Calculations with PBE in VASP give the mean nearest-neighbour distance, density and band gap for each of the 10 crystals of space group Immm that contain oxygen in the table.

| crystal | mean nearest-neighbour distance (Å) | density (g/cm³) | band gap (eV) |
|---|---|---|---|
| Hf2SnO6 | 2.19 | 9.54 | 1.95 |
| CrReO4 | 1.93 | 7.94 | 0.00 |
| ZnCd2O3 | 2.25 | 7.46 | 0.00 |
| ZrNb2O6 | 2.17 | 6.45 | 0.00 |
| Zr3HfO8 | 2.10 | 6.18 | 3.60 |
| ZrGe2O6 | 1.96 | 5.92 | 0.56 |
| ZrTi2O6 | 2.09 | 5.21 | 1.43 |
| TiSi2SnO8 | 1.85 | 4.96 | 1.81 |
| V3CrO8 | 1.90 | 4.63 | 0.00 |
| Mg4CoO5 | 2.11 | 4.10 | 0.00 |

Comparing the density with the band gap, no clear pattern appears in these data.

As is usual for PBE, these band gaps are likely smaller than measured ones.